Table of crystals of three elements with effective hole mass, band gap and mean nearest-neighbour distance

We calculated the effective hole mass, band gap and mean nearest-neighbour distance of 10 crystals of three elements. The method was rev-vdW-DF2. The calculations ran in VASP 6.6.1.

| crystal | structure | hole mass (mₑ) | band gap (eV) | mean nearest-neighbour distance (Å) |
|---|---|---|---|---|
| Zn4Te3Se | P4mm | 0.3 | 0.470 | 2.658 |
| CdGe2I6 | P-3m1 | 1.2 | 1.800 | 3.016 |
| Sn2OF2 | C2/m | 0.7 | 2.437 | 2.136 |
| CaH2O2 | P-3m1 | 1.3 | 4.202 | 1.255 |
| W3MoSe8 | Pmm2 | 0.9 | 0.881 | 2.544 |
| MgPb2O3 | P4mm | 1.8 | 1.879 | 2.183 |
| Sn2Se3S | P2/m | 0.7 | 0.478 | 2.679 |
| Hf4Se7S | P3m1 | 0.3 | 0.320 | 2.652 |
| Zr2TiS6 | C2/m | 0.6 | 0.353 | 2.489 |
| CrMoO6 | P2_1/m | 2.0 | 1.313 | 1.710 |

As a rule, a larger band gap goes with a larger effective hole mass in this table. An exception is Sn2OF2. Its band gap of 2.437 eV is larger than the 1.313 eV of CrMoO6. Its effective hole mass of 0.7 mₑ is smaller than the 2.0 mₑ of CrMoO6. Group the crystals by whether they contain oxygen. There are 4 that do, with a mean band gap of 2.458 eV. The others have a mean band gap of 0.717 eV.